The following values of the maximum atomic spin moment, change in volume per atom and density of states near the Fermi level refer to 12 point defects in crystals that contain aluminium and were obtained from PBEsol calculations performed with the unnamed plane-wave code.

```
crystal	crystal structure	defect	max. spin moment of an atom (μB)	change in volume (%)	DOS within 0.4 eV of the Fermi level (states/eV per atom)
MnAl2FeRh4	P4/mmm	Mg-doped, cell of 32 atoms	3.6	0.2	0.480
Mn3AlIr4	Im-3m	Si-doped, cell of 32 atoms	3.5	-0.2	0.570
MnAlCo2	Heusler	6.25% Ni	2.7	0.4	0.607
MnAl	P4/mmm	5% Ga	2.3	-0.1	0.592
MnAlGe	P4/nmm	Hg-doped, cell of 24 atoms	2.0	1.9	0.534
AlGaFe3	R-3m	25% Cd	2.0	1.3	0.826
AlPt	P2_13	Fe-doped, cell of 32 atoms	1.8	-0.7	0.317
Al5Ni3	C2/m	8.33% Fe	1.4	0.1	0.455
TiAl4Mo	C2/m	Cr-doped, cell of 24 atoms	1.0	-0.9	0.532
TaAlCo2	Heusler	Hg-doped, cell of 32 atoms	1.0	1.1	0.551
TiAlCo2	Heusler	Si-doped, cell of 32 atoms	0.6	-0.5	0.575
Sc9Al3O2	P-3m1	11.1% Co	0.4	-0.9	0.824
```

Within this table, the change in volume per atom and the density of states near the Fermi level show no clear relation to each other. At the upper end of the density of states near the Fermi level values stands AlGaFe3 with 25% Cd, with 0.826 states/eV per atom. At the lower end stands Fe-doped AlPt, with 0.317 states/eV per atom.